# Data on band gaps for crystals that contain chlorine

The table lists band gaps for 14 crystals that contain chlorine, calculated with LDA in PySCF 2.15.1. Lattice parameters and atomic positions come from an earlier relaxation with r2SCAN+D3(BJ). The mean atomic mass is not a calculated result. It follows from the chemical formula. Calculated with LDA, band gaps usually come out below the measured values.

| crystal | structure | band gap (eV) | mean atomic mass (u) |
|---|---|---|---|
| HgCl | CsCl type | 0.000 | 118 |
| SiGeSb2Cl2 | Pmm2 | 0.000 | 69 |
| HfSnCl8 | P2 | 2.167 | 58 |
| Hg3BiSbS2Cl8 | Cm | 2.596 | 85 |
| HgCl | rock salt | 0.000 | 118 |
| HgCl | I4/mmm | 2.141 | 118 |
| SbAsI3Cl3 | P3 | 2.441 | 85 |
| Hg3Bi2S2Cl8 | C2/m | 2.740 | 91 |
| HfSnCl8 | P-1 | 2.231 | 58 |
| MnH4Cl2O2 | C2/m | 1.765 | 18 |
| NbAlAs2Cl2 | P2/m | 0.000 | 57 |
| HfCl4 | P2/c | 3.954 | 64 |
| HgCl2 | Cmc2_1 | 2.519 | 90 |
| SiGeP2Cl2 | Pmm2 | 0.000 | 39 |

A relation between band gap and mean atomic mass cannot be made out from these values. HfSnCl8 (P2) and HgCl (I4/mmm) have nearly the same band gap (2.167 eV and 2.141 eV), but their mean atomic mass differs clearly: 58 u and 118 u.